Single layers: ionisation energy and electron affinity

The following 7 single layers are listed with their ionisation energy and electron affinity, as calculated with PBE+D3 in the program Quantum ESPRESSO. All structures used here had previously been relaxed with PBEsol.

| crystal | ionisation energy (eV) | electron affinity (eV) |
|---|---|---|
| CuCl2 | 6.33 | 6.28 |
| As2S3 | 5.65 | 3.71 |
| In2TeS | 5.23 | 3.57 |
| InS | 5.74 | 3.67 |
| As2O3 | 6.05 | 1.72 |
| InTe | 5.00 | 3.72 |
| As2Se3 | 5.34 | 3.97 |

There is no obvious connection here between the electron affinity and the ionisation energy. The highest ionisation energy in the table belongs to CuCl2 (6.33 eV), the lowest to InTe (5.00 eV).